# Mean nearest-neighbour distance, effective electron mass, formation energy and minimum direct gap of crystals of three elements

For 8 crystals of three elements, we calculated the mean nearest-neighbour distance, effective electron mass, formation energy and minimum direct gap with WC, using SIESTA. The results are collected in the table below.

```
crystal   structure  mean nearest-neighbour distance (Å)  electron mass (mₑ)  formation energy (eV/atom)  minimum direct gap (eV)
BeCd3O4       I-42m                               1.8731                 0.1                      -1.436                    0.430
Ga4As3F3         Cm                               2.1427                 0.1                      -1.210                    0.666
BaCu2O2    I4_1/amd                               1.9898                 0.3                      -1.415                    1.438
BaAg2O2    I4_1/amd                               2.1768                 0.8                      -1.239                    1.716
MgZnSe2      Pmn2_1                               2.4927                 0.1                      -0.927                    1.887
ScIn3O6          R3                               2.1130                 0.3                      -2.120                    2.073
MgPb2Br6      P-3m1                               2.9326                 0.5                      -1.230                    2.854
Sr2CaSe3      P-3m1                               3.0299                 0.4                      -2.205                    2.928
```

The largest minimum direct gap belongs to Sr2CaSe3, at 2.928 eV. The smallest belongs to BeCd3O4, at 0.430 eV. As a rule, the minimum direct gap tends to be larger where the mean nearest-neighbour distance is larger.

Compare BaAg2O2 and ScIn3O6: BaAg2O2 has a larger mean nearest-neighbour distance, 2.1768 Å against 2.1130 Å, and still its minimum direct gap of 1.716 eV is smaller than the 2.073 eV of ScIn3O6. With 2.1427 Å and 2.1130 Å, Ga4As3F3 and ScIn3O6 are nearly equal in mean nearest-neighbour distance, yet the minimum direct gap is 0.666 eV for Ga4As3F3 and 2.073 eV for ScIn3O6.